## Sheets that contain magnesium: calculated layer spacing, energy above the bulk and mean nearest-neighbour distance

For 8 sheets that contain magnesium, the layer spacing, energy above the bulk and mean nearest-neighbour distance were calculated with PET-MAD-S 1.6+D3(BJ) in UPET. The values are collected in the following table.

\begin{tabular}{lrrr}
\hline
crystal & layer spacing (Å) & energy above the bulk (J/m²) & mean nearest-neighbour distance (Å) \\
\hline
MgAu2SiS4 & 6.9802 & 0.42 & 2.225 \\
MgSbSe3 & 6.8019 & 0.34 & 2.543 \\
MgZnCl4 & 5.8397 & 0.24 & 2.470 \\
MgZnBr4 & 6.2661 & 0.24 & 2.628 \\
MgZnI4 & 6.7819 & 0.23 & 2.860 \\
MgCl2 & 5.8717 & 0.22 & 2.499 \\
Mg2SnBr6 & 6.3424 & 0.18 & 2.709 \\
MgPb3I8 & 7.0279 & 0.18 & 3.106 \\
\hline
\end{tabular}

A crystal with a higher energy above the bulk usually has a smaller mean nearest-neighbour distance, with some exceptions. One counterexample is MgZnBr4, whose energy above the bulk of 0.24 J/m² is higher than that of MgCl2 (0.22 J/m²). Its mean nearest-neighbour distance of 2.628 Å is nevertheless larger than the 2.499 Å found for MgCl2. Of all entries, MgPb3I8 shows the largest mean nearest-neighbour distance and MgAu2SiS4 the smallest, with values of 3.106 Å and 2.225 Å.